Calculated change in volume per atom, density of states near the Fermi level and distance to the site's neighbours of point defects in crystals that contain silicon

Using CP2K 2026.2 with LDA, the change in volume per atom, density of states near the Fermi level and distance to the site's neighbours were calculated for each of 9 point defects in crystals that contain silicon, and the table records the results.

```
crystal     crystal structure                                           defect  change in volume (%)  DOS within 0.4 eV of the Fermi level (states/eV per atom)  mean distance to neighbours (Å)
Si2GeSn                  P3m1                                           25% Bi                  1.86                                                      0.204                           2.6588
NaAlSi                 P4/nmm                       Zn-doped, cell of 24 atoms                 −0.43                                                      0.233                           2.5489
Ti3VSi2Ge2               Pmmm  25% Al, −1.6% biaxial strain in the (001) plane                  0.92                                                      0.680                           2.7557
Si4GeSn3                P-43m                                           25% Ga                  1.43                                                      0.314                           2.5417
Si4GeC3                 P-43m                                           25% Ga                  2.54                                                      0.230                           2.1239
Si3Ge3Sn4                Imm2                                           25% As                 −2.77                                                      0.231                           2.4723
Si4C                    I-4m2                                          2.5% Sb                  1.17                                                      0.108                           2.4507
Ti2Si3Ge                 C222                                         16.7% Ga                  1.78                                                      0.435                           2.6783
Si4Ge5Sn                  R3m                       Al-doped, cell of 40 atoms                  0.44                                                      0.092                           2.4139
```

- Crystals with a larger distance to the site's neighbours mostly had a higher density of states near the Fermi level as well, though the tendency was not strict.
- For Si2GeSn with 25% Bi compared with Si4GeSn3 with 25% Ga, the tendency was reversed. The distance to the site's neighbours was 2.6588 Å against 2.5417 Å, while the density of states near the Fermi level was 0.204 states/eV per atom against 0.314 states/eV per atom, so Si2GeSn with 25% Bi had the larger distance to the site's neighbours and still the lower density of states near the Fermi level.
- In this set, the distance to the site's neighbours ranged from 2.1239 Å for Si4GeC3 with 25% Ga to 2.7557 Å for Ti3VSi2Ge2 with 25% Al.